## Calculated bulk modulus, Young's modulus and elastic constant C44 of crystals that contain tin

We calculated the bulk modulus, Young's modulus and elastic constant C44 of 15 crystals that contain tin with PBEsol, using VASP 6.6.1, and collected the results in this table.

```
crystal      structure  bulk modulus (GPa)  Young's modulus (GPa)  C44 (GPa)
RbSn2AsBr2       P-6m2                  32                  34.42       19.8
SiSn5            P-3m1                  45                  58.98       21.8
GeSn              P3m1                  50                  62.50       22.9
SnS            WC type                  51                  40.92       21.5
Sn4PbS5         I4/mmm                  61                  81.40       17.2
CdSnS2          P4/mmm                  70                  80.85       21.5
ZnBeGeSnP4         I-4                  80                 124.43       63.7
Cu3Ag3Sn2        P-6m2                 111                  94.59       43.7
SiSn2O4         spinel                 132                  73.67       20.2
LuPd2Sn        Heusler                 133                  88.55       48.7
ZnSnN2             R3m                 141                 157.59       50.8
V2Sn            I4/mmm                 162                 209.61       98.0
CuPd2Sn         P4/mmm                 166                 145.31       66.3
Ge5SnN8            I-4                 169                 216.44      126.8
Pd3Sn       Cu3Au type                 180                 180.52       82.6
```

Among these, Ge5SnN8 has the highest Young's modulus (216.44 GPa) and RbSn2AsBr2 has the lowest Young's modulus (34.42 GPa). The bulk modulus and the Young's modulus mostly move together, so a higher bulk modulus usually means a higher Young's modulus. SiSn2O4 doesn't follow this tendency: its bulk modulus is higher than that of Sn4PbS5 (132 GPa against 61 GPa), yet its Young's modulus is lower (73.67 GPa against 81.40 GPa). The 3 crystals that contain sulfur have a mean Young's modulus of 67.72 GPa, the others one of 120.55 GPa.